This brief records the minimum direct gap and effective electron mass calculated for 13 crystals that contain sulfur. All values came from mBJ calculations run in VASP. The geometries came from an earlier relaxation with PBEsol.

| crystal | structure | minimum direct gap (eV) | electron mass (mₑ) |
|---|---|---|---|
| ZnBe3Se2S2 | P3m1 | 4.460 | 0.515 |
| Rb2S | Pnma | 4.342 | 0.416 |
| LiZnPS4 | I-4 | 3.976 | 1.351 |
| ZnS | wurtzite | 3.894 | 0.270 |
| ZnS | R3m | 3.836 | 0.268 |
| MgZn4SeS4 | R3m | 3.156 | 0.269 |
| Zn4SiS6 | Cc | 3.115 | 0.354 |
| MgSiS3 | R-3 | 2.779 | 0.604 |
| MgZnCdS3 | P3m1 | 2.663 | 0.320 |
| LiAlS2 | P3m1 | 2.622 | 0.343 |
| ZnPbSeS | P3m1 | 2.244 | 0.550 |
| Sn4SeS7 | R3m | 1.714 | 0.468 |
| Cd4TeSeS2 | P3m1 | 1.176 | 0.207 |

ZnBe3Se2S2 had the largest minimum direct gap, at 4.460 eV, and Cd4TeSeS2 the smallest, at 1.176 eV. No clear relation between the minimum direct gap and the effective electron mass appeared in this table. Averaged over the 8 crystals that contain zinc, the minimum direct gap was 3.418 eV, against 2.527 eV for the rest. The calculations gave no information on whether each crystal can actually be made. Some of them exist only on paper.